Below are SevenNet-l3i5 values of surface energy and mean nearest-neighbour distance for 11 films with (001) faces that contain oxygen, all calculated with SevenNet 0.13.0.

```
crystal,crystal structure,film,surface energy (J/m²),mean nearest-neighbour distance (Å)
SrMoO4(001),I4_1/a,6.1 Å,0.370,1.919
Ti2NbWO8(001),Immm,6.8 Å,0.448,1.903
Ba2PbO4(001),I4/mmm,6.6 Å,0.502,2.388
CdO(001),rock salt,9.4 Å,0.526,2.367
Sr2CuO3(001),Immm,6.3 Å,0.596,2.166
SrZrO3(001),Pnma,11.5 Å,1.020,2.141
VO2(001),rutile,5.7 Å,1.074,1.839
TaGaO4(001),P2/c,7.4 Å,1.333,1.920
RhO2(001),rutile,9.3 Å,1.578,1.912
SnO2(001),rutile,9.7 Å,1.728,2.027
ZrHfO4(001),P2_1,15.6 Å,1.902,2.072
```

Values of mean nearest-neighbour distance range from 1.839 Å for VO2(001) to 2.388 Å for Ba2PbO4(001). Compared across the table, mean nearest-neighbour distance and surface energy follow no evident pattern. For SrMoO4(001) and RhO2(001), the mean nearest-neighbour distance is almost the same, 1.919 Å and 1.912 Å, whereas the surface energy is clearly different, 0.370 J/m² and 1.578 J/m².